**Computed values of minimum direct gap, Young's modulus, effective hole mass and volume per atom for crystals that contain zinc**

Calculations with PBE in the unnamed code were carried out for 18 crystals that contain zinc, and the resulting minimum direct gap, Young's modulus, effective hole mass and volume per atom are tabulated below. It is known that PBE tends to give slightly larger volumes than measured. The densities are correspondingly slightly too low.

```json
[
  {"crystal": "MgZn3Cd2O6", "structure": "C2", "minimum direct gap (eV)": 0.6, "Young's modulus (GPa)": 86.96, "hole mass (mₑ)": 0.41, "volume per atom (Å³)": 13.662},
  {"crystal": "ZnCdTe2", "structure": "R3m", "minimum direct gap (eV)": 0.6, "Young's modulus (GPa)": 43.89, "hole mass (mₑ)": 0.15, "volume per atom (Å³)": 32.803},
  {"crystal": "ZnCd4Te5", "structure": "Imm2", "minimum direct gap (eV)": 0.6, "Young's modulus (GPa)": 38.92, "hole mass (mₑ)": 0.14, "volume per atom (Å³)": 34.794},
  {"crystal": "Zn3CdTe2SeS", "structure": "Cm", "minimum direct gap (eV)": 0.7, "Young's modulus (GPa)": 56.11, "hole mass (mₑ)": 0.19, "volume per atom (Å³)": 27.012},
  {"crystal": "Zn6Te2SeS3", "structure": "P31m", "minimum direct gap (eV)": 0.7, "Young's modulus (GPa)": 68.76, "hole mass (mₑ)": 0.27, "volume per atom (Å³)": 23.708},
  {"crystal": "MgZn3Cd2O6", "structure": "P31m", "minimum direct gap (eV)": 0.7, "Young's modulus (GPa)": 87.74, "hole mass (mₑ)": 0.44, "volume per atom (Å³)": 13.698},
  {"crystal": "Zn3HgSeS3", "structure": "P3m1", "minimum direct gap (eV)": 0.7, "Young's modulus (GPa)": 66.73, "hole mass (mₑ)": 0.30, "volume per atom (Å³)": 22.574},
  {"crystal": "Zn2GeSnN4", "structure": "Pc", "minimum direct gap (eV)": 0.8, "Young's modulus (GPa)": 198.07, "hole mass (mₑ)": 0.29, "volume per atom (Å³)": 12.806},
  {"crystal": "Mg3Zn3N4", "structure": "P2/m", "minimum direct gap (eV)": 0.9, "Young's modulus (GPa)": 106.85, "hole mass (mₑ)": 0.36, "volume per atom (Å³)": 12.416},
  {"crystal": "MgZnCdTe3", "structure": "P3m1", "minimum direct gap (eV)": 1.0, "Young's modulus (GPa)": 39.32, "hole mass (mₑ)": 0.23, "volume per atom (Å³)": 33.368},
  {"crystal": "ZnTe", "structure": "wurtzite", "minimum direct gap (eV)": 1.1, "Young's modulus (GPa)": 56.42, "hole mass (mₑ)": 0.21, "volume per atom (Å³)": 29.523},
  {"crystal": "ZnCd4S5", "structure": "Imm2", "minimum direct gap (eV)": 1.1, "Young's modulus (GPa)": 52.88, "hole mass (mₑ)": 0.31, "volume per atom (Å³)": 24.739},
  {"crystal": "ZnBeTeSe", "structure": "P3m1", "minimum direct gap (eV)": 1.3, "Young's modulus (GPa)": 81.73, "hole mass (mₑ)": 0.33, "volume per atom (Å³)": 23.123},
  {"crystal": "Mg2ZnCdSe4", "structure": "Pm", "minimum direct gap (eV)": 1.5, "Young's modulus (GPa)": 46.09, "hole mass (mₑ)": 0.38, "volume per atom (Å³)": 26.753},
  {"crystal": "MgZnO2", "structure": "P-4m2", "minimum direct gap (eV)": 1.9, "Young's modulus (GPa)": 117.33, "hole mass (mₑ)": 0.84, "volume per atom (Å³)": 12.247},
  {"crystal": "ZnBe3Se3S", "structure": "R3m", "minimum direct gap (eV)": 2.6, "Young's modulus (GPa)": 114.57, "hole mass (mₑ)": 0.40, "volume per atom (Å³)": 18.041},
  {"crystal": "NbVZnCdO7", "structure": "P1", "minimum direct gap (eV)": 2.9, "Young's modulus (GPa)": 73.79, "hole mass (mₑ)": 2.52, "volume per atom (Å³)": 14.569},
  {"crystal": "MgZr4ZnO10", "structure": "Amm2", "minimum direct gap (eV)": 4.4, "Young's modulus (GPa)": 142.07, "hole mass (mₑ)": 3.19, "volume per atom (Å³)": 13.825}
]
```

- Crystals with a higher Young's modulus are generally found to have a smaller volume per atom, although the trend is not followed in every case.
- The trend does not hold for ZnBe3Se3S and MgZn3Cd2O6 (C2): although ZnBe3Se3S has the higher Young's modulus of the two (114.57 GPa against 86.96 GPa), its volume per atom of 18.041 Å³ is larger than the 13.662 Å³ of MgZn3Cd2O6 (C2).
- At one end of the range lies Zn2GeSnN4, whose Young's modulus of 198.07 GPa is the highest in the table. At the other end lies ZnCd4Te5, with 38.92 GPa.